Each of the 7 crystals of space group P-3m1 that contain oxygen below appears with its shear modulus, Poisson's ratio, elastic constant C33 and density. The values come from calculations with SevenNet-l3i5 in SevenNet 0.13.0.

```
crystal     shear modulus (GPa)  Poisson's ratio  C33 (GPa)  density (g/cm³)
ScInCu2O4                  37.8            0.364     353.55             5.35
ScGaCu2O4                  47.2            0.353     432.17             5.21
ScAlCu2O4                  50.6            0.346     465.78             4.70
Ba2SrNb3O9                 74.5            0.307     244.18             6.15
Ba3Zr2SnO9                 88.0            0.252     258.63             6.27
Hf2NbO6                    96.4            0.333     335.33             9.29
La2YAl3O9                  96.9            0.289     382.89             6.05
```

Of all entries, ScAlCu2O4 shows the highest elastic constant C33 (465.78 GPa), while Ba2SrNb3O9 shows the lowest (244.18 GPa). A higher elastic constant C33 usually goes with a lower density, although the trend is not strict. One exception involves Hf2NbO6 and Ba2SrNb3O9. Although Hf2NbO6 has the higher elastic constant C33, with 335.33 GPa against 244.18 GPa, its density of 9.29 g/cm³ is higher than that of Ba2SrNb3O9, 6.15 g/cm³. The 3 crystals that contain scandium have a mean elastic constant C33 of 417.17 GPa, the others one of 305.26 GPa. The elastic constant C33 drops step by step as one element descends its group: ScAlCu2O4 465.78 GPa, ScGaCu2O4 432.17 GPa, ScInCu2O4 353.55 GPa.